Crystals of space group R3m: elastic constant C11, minimum direct gap and shear modulus

This log entry collects the elastic constant C11, minimum direct gap and shear modulus of 9 crystals of space group R3m, calculated at the LDA level in the unnamed plane-wave code.

| crystal | C11 (GPa) | minimum direct gap (eV) | shear modulus (GPa) |
|---|---|---|---|
| MgGeN2 | 280.16 | 0.41 | 74.5 |
| GeTe | 113.18 | 0.48 | 35.8 |
| GaInSeS | 92.57 | 0.67 | 19.8 |
| AlGa4In3P8 | 145.38 | 0.95 | 43.9 |
| Ga2AsP | 158.02 | 1.03 | 50.6 |
| ScInCdO4 | 227.78 | 1.33 | 38.0 |
| MgSiN2 | 329.07 | 1.82 | 86.4 |
| Al2AsP | 150.19 | 2.12 | 44.2 |
| BN | 927.04 | 4.60 | 98.7 |

There is a general tendency for a higher elastic constant C11 to come with a higher shear modulus. An exception is ScInCdO4 against Al2AsP. Its elastic constant C11 is higher (227.78 GPa against 150.19 GPa), yet its shear modulus is lower (38.0 GPa against 44.2 GPa).

Some of these crystals exist only on paper, and the calculations here do not show which of them can be made.